### Crystals that contain indium: density and volume per atom

20 crystals that contain indium with their density and volume per atom, calculated with PET-OMat-S in UPET. Mean atomic mass follows from the formula, not from the calculations.

| crystal | structure | density (g/cm³) | volume per atom (Å³) | mean atomic mass (u) |
|---|---|---|---|---|
| InAgBi | Imm2 | 9.3 | 25.663 | 143.89 |
| AlIn5Sb6 | Immm | 6.6 | 28.016 | 110.97 |
| In3Cu3Ag4 | Amm2 | 8.9 | 18.019 | 96.66 |
| In6As4PN | Pmm2 | 5.4 | 26.396 | 86.13 |
| GaInSbP | Cm | 5.0 | 28.025 | 84.32 |
| AlIn3As4 | Amm2 | 5.0 | 27.999 | 83.89 |
| AlIn3As4 | R3m | 5.0 | 28.033 | 83.89 |
| Al2In2SbAs3 | Fmm2 | 4.7 | 27.955 | 78.77 |
| GaInAsP | P-4m2 | 4.8 | 25.064 | 72.61 |
| NaIn | CsCl type | 4.2 | 26.996 | 68.91 |
| ZnIn2SnP4 | Pmm2 | 4.5 | 24.895 | 67.20 |
| Ga5InAs3P3 | Cm | 4.7 | 23.213 | 65.09 |
| VInGeC | R3m | 5.3 | 19.476 | 62.60 |
| InCo3C | Pm-3m | 9.0 | 11.249 | 60.73 |
| AlInAsN | R3m | 5.0 | 19.018 | 57.68 |
| Mn6GaInC2 | R-3m | 7.7 | 11.541 | 53.82 |
| Al3InAs2P2 | Fmm2 | 3.6 | 23.405 | 50.94 |
| AlInP2 | F-43m | 3.6 | 23.498 | 50.94 |
| Y2Ga3InN6 | P31m | 5.5 | 14.705 | 48.82 |
| InAlN2 | P-3m1 | 5.4 | 12.954 | 42.45 |

- Where mean atomic mass is higher, volume per atom is mostly larger as well.
- For In3Cu3Ag4 the mean atomic mass is higher than for NaIn (96.66 u, 68.91 u), but the volume per atom is smaller (18.019 Å³, 26.996 Å³).
- For the 3 crystals that contain carbon, the mean volume per atom is 14.089 Å³, compared with 23.756 Å³ for the rest.
- Of all entries, AlIn3As4 (R3m) has the largest volume per atom and InCo3C the smallest volume per atom, with 28.033 Å³ and 11.249 Å³.